### Table of bulk modulus, transverse speed of sound, Poisson's ratio and density for crystals that contain silicon

The table below lists 8 crystals that contain silicon. For each crystal it gives the bulk modulus, transverse speed of sound, Poisson's ratio and density. All values were calculated with PBEsol in VASP 6.6.1.

| crystal | bulk modulus (GPa) | transverse speed of sound (km/s) | Poisson's ratio | density (g/cm³) |
|---|---|---|---|---|
| ZrSi (rock salt) | 121.2 | 3.0 | 0.325 | 5.2 |
| CoNiSi4 (P4/mmm) | 183.3 | 4.1 | 0.303 | 5.0 |
| HfMoSi (Ima2) | 196.2 | 3.2 | 0.264 | 10.5 |
| TiSiO4 (Pmn2_1) | 248.1 | 5.9 | 0.251 | 4.3 |
| Sc2AlSi2 (Immm) | 106.6 | 4.6 | 0.228 | 3.3 |
| Si7Ge (Pmm2) | 90.8 | 4.7 | 0.227 | 2.7 |
| BaSi2 (CdI2 type) | 57.8 | 3.0 | 0.220 | 4.4 |
| HfSiTe (P4/nmm) | 55.6 | 2.3 | 0.184 | 8.8 |

The density is highest for HfMoSi. Its value is 10.5 g/cm³. The density is lowest for Si7Ge. Its value is 2.7 g/cm³. There is a tendency in the table. Crystals with a higher transverse speed of sound generally show a lower density. It holds for most crystals, but not necessarily for all. Take HfMoSi and ZrSi as a counterexample. Their transverse speed of sound values are 3.2 km/s and 3.0 km/s. Their density values are 10.5 g/cm³ and 5.2 g/cm³. So HfMoSi has the higher transverse speed of sound, but its density is higher.